Single layers that contain sulfur, with computed band gap and mean nearest-neighbour distance

For 11 single layers that contain sulfur, the band gap and mean nearest-neighbour distance were calculated with PBE, using the unnamed plane-wave code, and the results are collected in the following table.

| crystal | band gap (eV) | mean nearest-neighbour distance (Å) |
|---|---|---|
| Bi2Sb2Te3Se2S | 0.66 | 2.88 |
| Sn2Se3S | 0.77 | 2.69 |
| WMo2Te3S3 | 1.01 | 2.53 |
| Ti3Se5S | 0.55 | 2.52 |
| YNb2InSe4S4 | 0.00 | 2.51 |
| TaSbS4 | 0.00 | 2.50 |
| NbWSe2S2 | 0.00 | 2.49 |
| TaS2 | 0.00 | 2.48 |
| TaWSe2S2 | 0.00 | 2.48 |
| VWSe2S2 | 0.00 | 2.42 |
| MgZrP2S6 | 0.00 | 2.21 |

The largest mean nearest-neighbour distance in the table is found for Bi2Sb2Te3Se2S, at 2.88 Å, and the smallest mean nearest-neighbour distance for MgZrP2S6, at 2.21 Å. Crystals with a larger mean nearest-neighbour distance are generally found to have a larger band gap as well, although the trend is not followed in every case. The trend does not hold for Bi2Sb2Te3Se2S and WMo2Te3S3: although Bi2Sb2Te3Se2S has the larger mean nearest-neighbour distance of the two (2.88 Å against 2.53 Å), its band gap of 0.66 eV is smaller than the 1.01 eV of WMo2Te3S3.